For 6 crystals of three elements, the table reports the net spin moment per atom, degree of spin polarisation near the Fermi level and density of states near the Fermi level. These are calculated values: VASP was used with mBEEF throughout. The geometries were not relaxed with the method used for the values here, but with PBEsol. Please keep in mind that the mean atomic mass follows from the formula alone and did not come out of the calculations.

```
crystal  structure  mean atomic mass (u)  net moment per atom (μB)  degree of spin polarisation (%)  DOS within 0.2 eV of the Fermi level (states/eV per atom)
CeAl2Ni       Cmcm                 63.19                     0.246                               43                                                      1.028
Ti3MnS6        R-3                 39.09                     0.330                               37                                                      0.343
NdAl2Ni       Cmcm                 64.22                     0.925                               34                                                      0.848
InFePb        Ima2                125.95                     0.837                               30                                                      0.481
FeSnPb        Ima2                127.25                     0.728                               15                                                      0.519
Ti3VS6         R-3                 38.69                     0.225                                6                                                      0.448
```

In most cases, a crystal whose mean atomic mass is higher also has a net spin moment per atom that is larger, although there are exceptions. Not every pair follows the trend. FeSnPb, whose mean atomic mass is higher than that of NdAl2Ni (127.25 u versus 64.22 u), has a net spin moment per atom of 0.728 μB, which is smaller than the 0.925 μB found for NdAl2Ni. NdAl2Ni has the largest net spin moment per atom in this set, 0.925 μB, while Ti3VS6 has the smallest, 0.225 μB. CeAl2Ni and NdAl2Ni have nearly the same mean atomic mass (63.19 u and 64.22 u), but clearly different values of the net spin moment per atom: 0.246 μB and 0.925 μB.